Calculated mean nearest-neighbour distance and density of states near the Fermi level of crystals of space group I4mm that contain silicon

For 13 crystals of space group I4mm that contain silicon, the mean nearest-neighbour distance and density of states near the Fermi level given below were calculated at the PBEsol level using Quantum ESPRESSO 7.5.

| crystal | mean nearest-neighbour distance (Å) | DOS within 0.2 eV of the Fermi level (states/eV per atom) |
|---|---|---|
| NbW2Si3Ge3 | 2.649 | 0.3 |
| SrAuSi3 | 2.648 | 0.2 |
| TaW2Si3Ge3 | 2.647 | 0.2 |
| NbW2Si5Ge | 2.620 | 0.2 |
| TiW2Si5Ge | 2.618 | 0.2 |
| W2MoSi5Ge | 2.596 | 0.1 |
| V3W2MoSi3 | 2.594 | 0.7 |
| VW2Si3Ge3 | 2.590 | 0.3 |
| LaIrSi3 | 2.525 | 0.3 |
| LaNiPtSi2 | 2.512 | 0.4 |
| CoW2Si3Ge3 | 2.508 | 0.2 |
| CoPdPt2Si2Ge2 | 2.413 | 0.2 |
| ZrHfSiN3 | 2.008 | 0.1 |

Among the crystals listed, NbW2Si3Ge3 has the largest mean nearest-neighbour distance (2.649 Å) and ZrHfSiN3 the smallest (2.008 Å). Within this set, the mean nearest-neighbour distance shows no consistent dependence on the density of states near the Fermi level.